The table lists mean nearest-neighbour distance and work function for 14 films that contain silicon. All values were calculated with PBEsol in the unnamed plane-wave code.

| crystal | crystal structure | film | mean nearest-neighbour distance (Å) | work function (eV) |
|---|---|---|---|---|
| CoNi3Si4(001) | – | 11 Å, Co at the surface | 2.24 | 4.6 |
| Ni2RuSi6(001) | Immm | 17.4 Å | 2.34 | 5.1 |
| WSiGe(0001) | P3_212 | 11.1 Å | 2.51 | 4.4 |
| Ni3PtSi4(001) | – | 11 Å, Pt at the surface | 2.28 | 4.6 |
| Ti2Nb3Si5C10(11-20) | – | 8 Å, Ti at the surface | 1.90 | 3.9 |
| TiPdSi(110) | half-Heusler | 6.2 Å | 2.45 | 4.2 |
| WSi2(001) | – | 8 Å, Si at the surface | 2.55 | 4.5 |
| ZrSiC2(11-20) | P3m1 | 5.0 Å | 1.95 | 3.6 |
| NiRuSi4(101) | P4/mmm | 12.7 Å | 2.31 | 5.0 |
| Co2IrRuSi4(001) | – | 9 Å, Ir at the surface | 2.33 | 4.7 |
| NbSi2(11-20) | P6_422 | 6.4 Å | 2.54 | 4.3 |
| VCoSi(010) | Pnma | 8.8 Å | 2.28 | 4.8 |
| Zr3Hf4NbSi8(001) | – | 12 Å, Nb at the surface | 2.54 | 3.6 |
| Nb10Si6As9P5(010) | – | 8 Å, Si at the surface | 2.50 | 4.3 |

No clear trend links mean nearest-neighbour distance to work function in this set.